This table lists 12 crystals that contain vanadium with their net spin moment per atom and density of states near the Fermi level. All values were calculated with PBEsol in SIESTA. Before these calculations, the crystal structures had been relaxed with r2SCAN.

| crystal | structure | net moment per atom (μB) | DOS within 0.2 eV of the Fermi level (states/eV per atom) |
|---|---|---|---|
| V3Cu | Pm-3n | 0.00 | 1.8 |
| V3Zn | Cu3Au type | 0.00 | 1.6 |
| VAu | P4/nmm | 0.23 | 1.1 |
| VCu3 | P6_3/mmc | 0.47 | 0.9 |
| VAg3 | Cu3Au type | 0.88 | 0.7 |
| V2CoNi2Si4 | P3m1 | 0.16 | 0.6 |
| Hf3V2N5 | Immm | 0.32 | 0.5 |
| TiVO4 | I-4m2 | 0.16 | 0.5 |
| VBO3 | R-3c | 0.40 | 0.5 |
| Zr2HfVN4 | Pmm2 | 0.20 | 0.4 |
| Sr2VO4 | I4/mmm | 0.12 | 0.3 |
| Ba2TiVO6 | P4/mmm | 0.09 | 0.2 |

Knowing the density of states near the Fermi level of a crystal here says little about its net spin moment per atom.

Calculations of this kind do not show whether all of these crystals can be made. Some of them exist only on paper.